## Computed volume per atom and minimum optical phonon frequency of crystals of space group Cmcm that contain gold

The table gives volume per atom and minimum optical phonon frequency of 6 crystals of space group Cmcm that contain gold. These are calculated values, obtained with PET-OMat-S in UPET.

| crystal | volume per atom (Å³) | min. optical phonon at Γ (cm⁻¹) |
|---|---|---|
| CsAu2I3 | 43.353 | -34 |
| CsAu2Br3 | 36.663 | -44 |
| CsAu2Cl3 | 33.684 | -34 |
| LaAu | 27.933 | 58 |
| ScZnAu | 18.485 | 58 |
| Ni2AuSn | 14.852 | 54 |

In most cases, a higher minimum optical phonon frequency goes with a smaller volume per atom. LaAu and Ni2AuSn go against this. LaAu has the higher minimum optical phonon frequency (58 cm⁻¹ against 54 cm⁻¹), yet its volume per atom is larger: 27.933 Å³ against 14.852 Å³. CsAu2I3 has the largest volume per atom in the table, at 43.353 Å³. Ni2AuSn has the smallest, at 14.852 Å³. Mean volume per atom: 37.900 Å³ for the 3 crystals that contain caesium, 20.423 Å³ for the rest. The series CsAu2Cl3 33.684 Å³, CsAu2Br3 36.663 Å³, CsAu2I3 43.353 Å³ replaces one element by the next one down its group. Each step raises the volume per atom. Where the table shows a negative frequency, the mode is imaginary. The structure is then not stable as it stands.